In the table, 20 crystals that contain lithium are given with their formation energy, minimum direct gap, volume per atom and density, which were obtained from PBEsol calculations in GPAW 26.7.0.

| crystal | formation energy (eV/atom) | minimum direct gap (eV) | volume per atom (Å³) | density (g/cm³) |
|---|---|---|---|---|
| LiAlH4 (P-43m) | -0.0820 | 5.071 | 10.7 | 0.980 |
| Li2S (P6_3/mmc) | -1.1741 | 3.390 | 15.6 | 1.630 |
| Li3Sb (Fm-3m) | -0.6497 | 2.392 | 17.2 | 3.434 |
| Li7VAs4 (C2/c) | -0.6227 | 1.009 | 17.7 | 3.122 |
| Li6MgCl8 (Fm-3m) | -1.8995 | 6.005 | 17.7 | 2.185 |
| LiZnSb (P6_3mc) | -0.3680 | 0.380 | 19.7 | 5.447 |
| LiGaS2 (Pna2_1) | -1.0360 | 2.943 | 20.2 | 2.898 |
| Na3LiS4 (P-3m1) | -0.8515 | 1.244 | 20.2 | 2.098 |
| LiAgP2S6 (C2) | -0.3911 | 1.465 | 20.2 | 3.033 |
| LiAsSe2 (R3m) | -0.5164 | 1.204 | 20.6 | 4.827 |
| Li3Bi (P6_3/mmc) | -0.5500 | 0.902 | 20.8 | 4.585 |
| NaLi5Sb2 (P3m1) | -0.5858 | 1.365 | 21.0 | 2.981 |
| LiTeH (Pmc2_1) | -0.3908 | 1.872 | 22.3 | 3.362 |
| LiLu4ScS8 (F-43m) | -1.9367 | 1.858 | 23.0 | 5.209 |
| CaLiSb (P4/nmm) | -0.9418 | 0.788 | 24.4 | 3.833 |
| RbLiS (P6_3/mmc) | -1.1696 | 2.434 | 24.6 | 2.805 |
| CsLi2Cl3 (Cmcm) | -1.9125 | 5.423 | 25.9 | 2.700 |
| Rb2LiInCl6 (P4/mmm) | -1.6361 | 1.423 | 27.0 | 3.111 |
| BaLiSb (P6_3/mmc) | -0.9577 | 0.742 | 30.9 | 4.769 |
| Li2SnPbI6 (P4/mmm) | -0.6899 | 0.447 | 46.5 | 3.930 |

Of all crystals in the table, LiZnSb has the smallest minimum direct gap (0.380 eV) and Li6MgCl8 the largest (6.005 eV). Density and minimum direct gap tend to run in opposite directions: where the density is higher, the minimum direct gap is mostly smaller. This does not hold for every pair. Li3Sb has a higher density than Na3LiS4 (3.434 g/cm³ against 2.098 g/cm³), but a larger minimum direct gap (2.392 eV against 1.244 eV). Another exception is given by LiLu4ScS8 and Li7VAs4. The higher density is found for LiLu4ScS8 (5.209 g/cm³ against 3.122 g/cm³), but its minimum direct gap of 1.858 eV is larger than the 1.009 eV of Li7VAs4. The mean minimum direct gap is 4.284 eV for the 3 crystals that contain chlorine and 1.736 eV for all others.